# Point defects in crystals that contain arsenic compared by defect formation energy and gap between filled and empty levels

Calculated values only: defect formation energy and gap between filled and empty levels of 10 point defects in crystals that contain arsenic, obtained with VASP at the r2SCAN level.

```
crystal     crystal structure                                                      defect  defect formation energy (eV)  gap between filled and empty levels (eV)
In2AsP                     Pm                  As vacancy (site 1 of 3), cell of 23 atoms                           2.8                                       0.0
Ga3AsP2                  P3m1            As-on-P antisite (site 1 of 2), cell of 24 atoms                           0.1                                       1.6
Ga5InAs6                   Cm                  As vacancy (site 4 of 6), cell of 23 atoms                           3.5                                       0.0
BiAs                      R3m                         Bi-on-As antisite, cell of 32 atoms                           0.5                                       0.0
Al3GaAs2P2                 Pm                                Ga vacancy, cell of 31 atoms                           4.7                                       0.1
Ga6SbAs5                   Cm           Sb-on-As antisite (site 3 of 5), cell of 24 atoms                           0.6                                       0.4
Al4As3P                  Pmm2            P-on-As antisite (site 1 of 2), cell of 32 atoms                          -0.2                                       1.7
Al3GaSb3As                R3m        Sb vacancy (next to 1 Al and 3 Ga), cell of 31 atoms                           3.2                                       0.0
Al2InAs2P                P3m1  P-on-As antisite (next to 3 Al and 1 In), cell of 54 atoms                          -0.1                                       1.8
Al5GaAs3P3               P3m1            P-on-As antisite (site 2 of 3), cell of 48 atoms                          -0.2                                       1.6
```

Sorting by gap between filled and empty levels puts the crystals roughly, but not strictly, in order of falling defect formation energy. The Ga vacancy in Al3GaAs2P2 and the As vacancy in In2AsP go against this: the Ga vacancy in Al3GaAs2P2 has the larger gap between filled and empty levels (0.1 eV against 0.0 eV), yet its defect formation energy is higher, 4.7 eV against 2.8 eV. Splitting the table, the 6 crystals that contain phosphorus give a mean gap between filled and empty levels of 1.1 eV, and the remaining ones 0.1 eV.

Defect energies are for neutral defects, with atoms exchanged with the pure elements.